Crystals that contain antimony: shear modulus, minimum optical phonon frequency and elastic constant C33

For 11 crystals that contain antimony, the shear modulus, minimum optical phonon frequency and elastic constant C33 were calculated with PET-OMat-S, using UPET 0.3.1, and are collected in the table that follows.

| crystal | structure | shear modulus (GPa) | min. optical phonon at Γ (cm⁻¹) | C33 (GPa) |
|---|---|---|---|---|
| In5Sb3N2 | R3m | 10.55 | 20.94 | 91.0 |
| In5SbAs3P | R3m | 23.50 | 26.97 | 89.9 |
| AlHgSbS | R3m | 21.50 | 27.16 | 91.2 |
| AlIn2Sb2P | P3m1 | 23.24 | 31.58 | 93.2 |
| AlGa2BSb4 | R3m | 30.21 | 38.87 | 112.2 |
| Bi2SbTe3 | P-3m1 | 20.56 | 55.62 | 46.5 |
| InNi2BiSb2 | R3m | 19.40 | 55.80 | 70.6 |
| Mn2InNi4Sb | R-3m | 29.25 | 56.26 | 239.0 |
| SrTiNi2Sb2 | R3m | 41.58 | 74.23 | 105.4 |
| AlBSbAs | R3m | 51.41 | 77.53 | 180.5 |
| Mn6AlBSb | P-6 | 50.57 | 98.57 | 137.4 |

A higher shear modulus is generally accompanied by a higher elastic constant C33 in this table. One exception is In5SbAs3P. Its shear modulus of 23.50 GPa exceeds the 21.50 GPa of AlHgSbS, while its elastic constant C33, at 89.9 GPa, is lower than that of AlHgSbS, at 91.2 GPa. The elastic constant C33 is highest for Mn2InNi4Sb, which reaches 239.0 GPa, and lowest for Bi2SbTe3, which has 46.5 GPa.